### Results for point defects in crystals that contain niobium: density of states near the Fermi level, change in volume per atom and distance to the site's neighbours

This table collects the density of states near the Fermi level, change in volume per atom and distance to the site's neighbours of 9 point defects in crystals that contain niobium. The values come from PBEsol calculations carried out in GPAW.

```json
[
  {"crystal": "TaNbC", "crystal structure": "P3m1", "defect": "11.1% Pb", "DOS within 0.4 eV of the Fermi level (states/eV per atom)": 0.38, "change in volume (%)": 1.5, "mean distance to neighbours (Å)": 2.50},
  {"crystal": "TiTa2NbAl12", "crystal structure": "Pmmm", "defect": "Zr-doped, cell of 32 atoms", "DOS within 0.4 eV of the Fermi level (states/eV per atom)": 0.28, "change in volume (%)": 1.2, "mean distance to neighbours (Å)": 2.85},
  {"crystal": "Ta2NbSi6", "crystal structure": "C222", "defect": "4.17% Al", "DOS within 0.4 eV of the Fermi level (states/eV per atom)": 0.31, "change in volume (%)": 0.5, "mean distance to neighbours (Å)": 2.85},
  {"crystal": "NbAl3", "crystal structure": "I4/mmm", "defect": "Ga-doped, cell of 36 atoms", "DOS within 0.4 eV of the Fermi level (states/eV per atom)": 0.16, "change in volume (%)": -0.1, "mean distance to neighbours (Å)": 2.82},
  {"crystal": "TaNbGa6", "crystal structure": "P4/mmm", "defect": "Zn-doped, cell of 32 atoms", "DOS within 0.4 eV of the Fermi level (states/eV per atom)": 0.19, "change in volume (%)": -0.2, "mean distance to neighbours (Å)": 2.80},
  {"crystal": "Nb3Ga2", "crystal structure": "P4/mbm", "defect": "12.5% Si", "DOS within 0.4 eV of the Fermi level (states/eV per atom)": 0.41, "change in volume (%)": -0.6, "mean distance to neighbours (Å)": 2.63},
  {"crystal": "TiNbAlC", "crystal structure": "P-3m1", "defect": "12.5% V", "DOS within 0.4 eV of the Fermi level (states/eV per atom)": 0.36, "change in volume (%)": -1.1, "mean distance to neighbours (Å)": 2.06},
  {"crystal": "NbSi2", "crystal structure": "I4/mmm", "defect": "Re-doped, cell of 27 atoms", "DOS within 0.4 eV of the Fermi level (states/eV per atom)": 0.30, "change in volume (%)": -1.5, "mean distance to neighbours (Å)": 2.65},
  {"crystal": "Ta2NbGe6", "crystal structure": "C222", "defect": "16.7% Si", "DOS within 0.4 eV of the Fermi level (states/eV per atom)": 0.33, "change in volume (%)": -1.6, "mean distance to neighbours (Å)": 2.75}
]
```

At the two ends of the range in density of states near the Fermi level stand Nb3Ga2 with 12.5% Si, with 0.41 states/eV per atom, and Ga-doped NbAl3, with 0.16 states/eV per atom. Crystals with a larger distance to the site's neighbours tend to have a lower density of states near the Fermi level. Ta2NbSi6 with 4.17% Al and Zn-doped TaNbGa6 depart from this. Ta2NbSi6 with 4.17% Al has the larger distance to the site's neighbours (2.85 Å against 2.80 Å), yet its density of states near the Fermi level is higher (0.31 states/eV per atom against 0.19 states/eV per atom). Zr-doped TiTa2NbAl12 and Ga-doped NbAl3 have nearly the same distance to the site's neighbours, 2.85 Å and 2.82 Å, but clearly different densities of states near the Fermi level, 0.28 states/eV per atom and 0.16 states/eV per atom.